Here we look at 15 crystals that contain selenium. Their net spin moment per atom, volume per atom and density were calculated with PBEsol in GPAW and are given in the table. The mean atomic mass in the table is not a result of the calculations. It follows directly from the formula.

| crystal | structure | net moment per atom (μB) | mean atomic mass (u) | volume per atom (Å³) | density (g/cm³) |
|---|---|---|---|---|---|
| LiVSe2 | R-3m | 0.50 | 53.96 | 17.94 | 4.99 |
| MnIn2AgSeS3 | Cm | 0.53 | 70.95 | 24.31 | 4.85 |
| Mn3Se2 | P4mm | 1.15 | 64.55 | 15.12 | 7.09 |
| Sr2CuSeO6 | I4/m | 0.10 | 41.38 | 11.69 | 5.88 |
| VSe | Cmcm | 0.00 | 64.96 | 16.79 | 6.43 |
| TiCrCuSe4 | Ima2 | 0.42 | 68.47 | 19.72 | 5.77 |
| CdFeSe2 | Cm | 0.00 | 81.55 | 24.17 | 5.60 |
| AlFeBi2Se6 | R3 | 0.47 | 97.46 | 24.28 | 6.66 |
| Nb3VSe6 | P6_322 | 0.20 | 80.35 | 19.35 | 6.90 |
| KVSe2 | R3m | 0.50 | 62.00 | 22.88 | 4.50 |
| NbCrSe4 | Cmmm | 0.44 | 76.80 | 21.35 | 5.97 |
| Mn2ZnSe4 | spinel | 1.04 | 70.16 | 20.29 | 5.74 |
| Fe3Cu3Se4 | Cm | 0.61 | 67.41 | 16.15 | 6.93 |
| VSnSe4 | Pc | 0.17 | 80.92 | 22.11 | 6.08 |
| VSe2 | rutile | 0.08 | 69.63 | 19.65 | 5.88 |

Sorting by net spin moment per atom leaves the mean atomic mass without a clear pattern. Taking only the 3 crystals that contain manganese, we get a mean net spin moment per atom of 0.91 μB. The other crystals give 0.29 μB.